Lattice parameter c and Young's modulus in crystals of space group P4/m

Here are 10 crystals of space group P4/m, each with its lattice parameter c and Young's modulus. None of these numbers is measured. They come from SevenNet-0 calculations that I ran in SevenNet.

| crystal | c (Å) | Young's modulus (GPa) |
|---|---|---|
| Al5Co4Ni | 2.854 | 183.02 |
| In5Ni4Cu | 3.035 | 38.33 |
| MnFeMo4B4 | 3.169 | 227.46 |
| LaCeB4C4 | 3.872 | 188.05 |
| Rb4BrClF2 | 3.889 | 13.18 |
| Sr2HfTiO6 | 4.090 | 241.91 |
| Sr2HfSnO6 | 4.176 | 213.37 |
| HfSnPb2O6 | 4.192 | 199.73 |
| La4InSi4Sn | 4.516 | 58.41 |
| La4InGe4Sn | 4.534 | 46.06 |

If I sort the table by Young's modulus, Sr2HfTiO6 comes out on top at 241.91 GPa and Rb4BrClF2 at the bottom at 13.18 GPa. In this table I find no clear connection between the Young's modulus and the lattice parameter c. Splitting the table in two, I get a mean Young's modulus of 47.60 GPa for the 3 crystals that contain indium and of 180.96 GPa for the rest.